For 10 gallium-doped crystals, we compute the distance to the site's neighbours and change in volume per atom with PBE, using VASP, and collect the results in the table below.

| crystal | crystal structure | defect | mean distance to neighbours (Å) | change in volume (%) |
|---|---|---|---|---|
| MgGeN2 | P3m1 | Ga-doped, −0.5% biaxial strain in the (0001) plane, cell of 36 atoms | 1.86 | 0.28 |
| MgSiO3 | C2/m | Ga-doped, cell of 30 atoms | 2.25 | 2.91 |
| HfNiSi | I-4m2 | Ga-doped, −0.75% biaxial strain in the (001) plane, cell of 24 atoms | 2.55 | 0.62 |
| Ge | diamond | Ga-doped, cell of 32 atoms | 2.47 | −0.09 |
| AlP | zinc blende | Ga-doped, cell of 32 atoms | 2.39 | 0.01 |
| AuPd | P4/nmm | Ga-doped, cell of 32 atoms | 2.82 | −0.08 |
| PtSi | Pnma | Ga-doped, cell of 32 atoms | 2.72 | 0.77 |
| CdSnBiP | R3m | Ga-doped, cell of 28 atoms | 2.32 | −1.74 |
| CoNi3Si8 | Pm-3m | Ga-doped, cell of 24 atoms | 2.40 | 0.76 |
| CoSi | P2_13 | Ga-doped, cell of 32 atoms | 2.58 | 0.95 |

Ga-doped MgSiO3 has the largest change in volume per atom in the table (2.91 %), and Ga-doped CdSnBiP has the smallest change in volume per atom (−1.74 %). For this set of crystals, knowing the change in volume per atom tells us little about the distance to the site's neighbours. For the change in volume per atom, we find a mean of 1.20 % among the 5 crystals that contain silicon and a mean of −0.32 % among the others.